### Table of mean nearest-neighbour distance and formation energy for crystals that contain gold

Table lists 9 crystals that contain gold with mean nearest-neighbour distance and formation energy, calculated with r2SCAN in VASP 6.6.1.

| crystal | structure | mean nearest-neighbour distance (Å) | formation energy (eV/atom) |
|---|---|---|---|
| SrAu2SiS4 | I222 | 2.31 | -0.948 |
| AuPdPb4 | I422 | 3.02 | -0.150 |
| Au3PdSn4 | P2/m | 2.79 | -0.232 |
| In2NiAgAu | P3m1 | 2.68 | -0.077 |
| Au2HgSiTe4 | I-42m | 2.64 | -0.074 |
| AuO2 | I4_1/amd | 2.02 | 0.244 |
| Sr2Au3PdGe4 | Ibam | 2.73 | -0.576 |
| InAu3BiSb | Cmme | 2.81 | -0.074 |
| Cs2Rb2Au7Sn2 | R3m | 2.96 | -0.412 |

Of all entries, AuO2 has the highest formation energy and SrAu2SiS4 the lowest (0.244 eV/atom and -0.948 eV/atom). Mean nearest-neighbour distance and formation energy show no consistent trend here.